Crystals that contain oxygen, minimum direct gaps

The numbers in this table are calculated, not measured: minimum direct gaps for 11 crystals that contain oxygen, from r2SCAN+D3(BJ)-ATM runs in the unnamed code. Structures come from an earlier relaxation with r2SCAN. The mean atomic mass doesn't depend on the calculations at all. It follows from the formula.

| crystal | minimum direct gap (eV) | mean atomic mass (u) |
|---|---|---|
| MgHfIn2O6 (P-3m1) | 1.94 | 53 |
| NaZr2BiO6 (R3) | 3.73 | 51 |
| ZrHf2SiO8 (R3m) | 2.92 | 50 |
| AlInCu2O4 (P-3m1) | 1.83 | 42 |
| ZrO2 (P2_1/c) | 4.19 | 41 |
| VCu3O4 (I-42m) | 0.56 | 38 |
| MgZn4O5 (I4/mmm) | 3.21 | 37 |
| LiNbO3 (C2/c) | 4.13 | 30 |
| KNa2AsO4 (I-42m) | 4.64 | 28 |
| Al2SiGeO7 (Cm) | 4.55 | 24 |
| Na3VO4 (I-42m) | 4.50 | 23 |

- Of all crystals in the table, KNa2AsO4 has the largest minimum direct gap (4.64 eV) and VCu3O4 the smallest minimum direct gap (0.56 eV).
- In most cases the crystal with the larger minimum direct gap has the lower mean atomic mass.
- Not every pair follows it. For NaZr2BiO6 the minimum direct gap is 3.73 eV and for VCu3O4 it is 0.56 eV, but the mean atomic mass of NaZr2BiO6 (51 u) is higher than that of VCu3O4 (38 u).
- Splitting the table: the 3 crystals that contain sodium average 4.29 eV in minimum direct gap, the rest 2.92 eV.